**Results for films that contain arsenic: ionisation energy, band gap and electron affinity**

Runs with HSE06@PBE in GPAW 26.7.0 give the ionisation energy, band gap and electron affinity of 15 films that contain arsenic shown below. The crystal structures come from an earlier relaxation with PBE.

```
crystal          crystal structure    film  ionisation energy (eV)  band gap (eV)  electron affinity (eV)
LiBeAs(100)                 P4/nmm   5.6 Å                   4.587          1.096                    3.49
CaZn2As2(10-11)              P-3m1   9.7 Å                   5.085          1.501                    3.58
AlGaSbAs(11-20)                R3m   8.4 Å                   5.185          1.422                    3.76
AlGa4As5(010)                   Cm   6.1 Å                   5.444          0.921                    4.52
LiGaAsI(11-20)                 R3m   6.2 Å                   5.496          1.605                    3.89
AlInAsP(11-20)                 R3m  10.3 Å                   5.522          1.514                    4.01
Ga2InAsP2(100)                Imm2   8.1 Å                   5.524          1.932                    3.59
Al2InAs3(11-20)               P3m1   8.3 Å                   5.597          1.830                    3.77
Al5GaAs6(10-10)               P31m  18.2 Å                   5.599          1.931                    3.67
Al2InAs2P(100)                Imm2   6.1 Å                   5.696          1.063                    4.63
AlAs(110)              zinc blende  10.1 Å                   5.734          1.439                    4.30
Al2AsP(11-20)                  R3m   7.9 Å                   5.955          1.964                    3.99
Al4GaAs2P3(100)               Imm2   7.9 Å                   5.961          2.038                    3.92
Al2GaAsN2(100)                P2_1  15.5 Å                   5.968          2.459                    3.51
Na3AsS4(001)               P-42_1c  10.8 Å                   6.717          2.915                    3.80
```

The highest ionisation energy belongs to Na3AsS4(001) (6.717 eV), the lowest to LiBeAs(100) (4.587 eV). Sorting by band gap roughly sorts by ionisation energy too: the larger the band gap, the higher the ionisation energy, on the whole. Not every pair follows the rule. The band gap of LiGaAsI(11-20) is larger than that of Al2InAs2P(100), 1.605 eV against 1.063 eV, yet its ionisation energy, 5.496 eV, is lower than that of Al2InAs2P(100), 5.696 eV.